We calculate the density and volume per atom of 16 crystals of space group P3m1 with LDA, running CP2K 2026.2, and collect the results in this table. The mean atomic mass does not come from the calculations. It follows directly from the formula.

```
crystal     mean atomic mass (u)  density (g/cm³)  volume per atom (Å³)
Hg6Te5Se                  160.04             8.07                32.937
Bi5SbSe6                  136.71             8.11                27.976
GaIn3Te4                  115.57             5.79                33.158
YGe2SbTe5                 110.44             6.36                28.834
CuSbTe2                   110.13             6.02                30.373
Y2CdSe4                    86.59             4.54                31.637
Sn2C                       83.14             7.07                19.525
Al2GaBiAs2                 80.42             5.35                24.962
Ge6SnC                     70.81             5.85                20.088
Ga3InAsP3                  61.48             4.73                21.586
Zr2SeS3                    59.60             4.58                21.629
In3BN4                     51.41             6.59                12.949
Ca2PCl                     36.65             2.26                26.965
MgCoO2                     28.81             4.25                11.266
PN2Cl                      23.61             3.64                10.772
Al2GaB3N6                  20.01             4.09                 8.116
```

- In most cases, a crystal whose volume per atom is larger also has a higher mean atomic mass.
- Ca2PCl and Sn2C run against this tendency: Ca2PCl has the larger volume per atom (26.965 Å³ against 19.525 Å³), yet its mean atomic mass is lower (36.65 u against 83.14 u).
- For the 3 crystals that contain nitrogen, the volume per atom averages 10.612 Å³, compared with 25.457 Å³ for the rest.
- Al2GaB3N6 shows the smallest volume per atom (8.116 Å³), while GaIn3Te4 shows the largest (33.158 Å³).

Some of these crystals exist only on paper, and the calculations do not show whether all of them can be made.